Calculations with rev-vdW-DF2 in CP2K 2026.2 gave volume per atom and transverse speed of sound for 12 crystals with the zinc-blende structure. The table collects the results.

| crystal | volume per atom (Å³) | transverse speed of sound (km/s) |
|---|---|---|
| SiSn | 28.13 | 2.91 |
| BAs | 13.91 | 4.93 |
| InAs | 29.64 | 2.11 |
| GaN | 11.80 | 4.14 |
| InSb | 36.60 | 1.80 |
| SnC | 16.70 | 3.62 |
| BN | 5.95 | 10.47 |
| GeSn | 30.33 | 2.26 |
| GaAs | 23.82 | 2.74 |
| CuCl | 19.61 | 1.24 |
| CdTe | 36.20 | 1.48 |
| BSb | 18.47 | 3.76 |

The volume per atom ranges from 5.95 Å³ for BN to 36.60 Å³ for InSb. A higher transverse speed of sound mostly goes with a smaller volume per atom. This is a tendency, not a strict rule. The tendency fails for GeSn and CuCl. The transverse speed of sound is 2.26 km/s for GeSn and 1.24 km/s for CuCl. The volume per atom is 30.33 Å³ for GeSn and 19.61 Å³ for CuCl, so that of GeSn is larger.